I used UPET 0.3.1 with PET-OMAD-S to calculate the density and volume per atom of 8 crystals that contain silicon. The table collects the results. The mean atomic mass is listed for reference and follows from the formula alone.

| crystal | mean atomic mass (u) | density (g/cm³) | volume per atom (Å³) |
|---|---|---|---|
| Si3Sn (R-3m) | 51 | 3.39 | 24.82 |
| HfSiO4 (Pmma) | 45 | 3.30 | 22.69 |
| Si3Ge (C2/m) | 39 | 3.16 | 20.61 |
| Ba2SiO4 (Pnma) | 52 | 5.54 | 15.71 |
| HfTiSi2 (Pmn2_1) | 71 | 7.51 | 15.62 |
| PtSi (rock salt) | 112 | 11.94 | 15.51 |
| VMoSi3Ge (Amm2) | 51 | 6.31 | 13.32 |
| Co2SiGe (P2_1) | 55 | 8.09 | 11.21 |

The volume per atom and the density tend to move in opposite directions, with some exceptions. I note Si3Sn and Si3Ge as one departure from the rule. The volume per atom of Si3Sn (24.82 Å³) is larger than that of Si3Ge (20.61 Å³), and still its density, 3.39 g/cm³, is higher than 3.16 g/cm³.

Although the atoms of Si3Sn take up more room than those of Si3Ge, Si3Sn has the higher density, because its mean atomic mass is 51 u compared with 39 u. With a volume per atom of 15.71 Å³ for Ba2SiO4 and 15.51 Å³ for PtSi, the two are close in volume per atom. Their density, however, is 5.54 g/cm³ and 11.94 g/cm³.